## Crystals of space group P-3m1: density and mean nearest-neighbour distance

In this section we compare 15 crystals of space group P-3m1. With PET-MAD-S 1.6 in UPET 0.3.1, we calculate their density and mean nearest-neighbour distance, which the table lists. Unlike the other columns, the mean atomic mass is not a calculated result but follows from the formula.

```
crystal     mean atomic mass (u)  density (g/cm³)  mean nearest-neighbour distance (Å)
Pb3Te2Se                   159.3            7.950                               3.1917
CuAu3Sn4                   141.2           10.729                               2.7339
Ag2AuSn                    132.9           11.356                               2.9024
GaAg9Sn2                   106.5            9.612                               2.9178
SrCd2As2                    92.5            5.944                               2.8172
In3Ni2                      92.4            8.768                               2.6078
Ta2NbCo9                    82.1           11.670                               2.5448
V3WAs4                      79.5            8.663                               2.4944
Hf2Ti2AlN3                  65.2            8.680                               2.2549
In2S3                       65.2            4.676                               2.5828
Zr3HfMo2N6                  60.7            8.661                               2.2474
Zr2NbN3                     52.9            7.497                               2.2594
Ti2NbCN2                    38.1            6.220                               2.1568
Ca2SF2                      30.0            2.877                               2.4417
SiC2                        17.4            3.202                               1.6252
```

Pb3Te2Se has the largest mean nearest-neighbour distance in the table (3.1917 Å), and SiC2 has the smallest mean nearest-neighbour distance (1.6252 Å). Most crystals follow one pattern here: the larger the mean nearest-neighbour distance, the higher the mean atomic mass. Ca2SF2 does not follow this trend. Its mean nearest-neighbour distance is larger than that of Zr3HfMo2N6 (2.4417 Å against 2.2474 Å), but its mean atomic mass is lower (30.0 u against 60.7 u).

These calculations cannot tell whether every crystal here can actually be made. Some exist only on paper.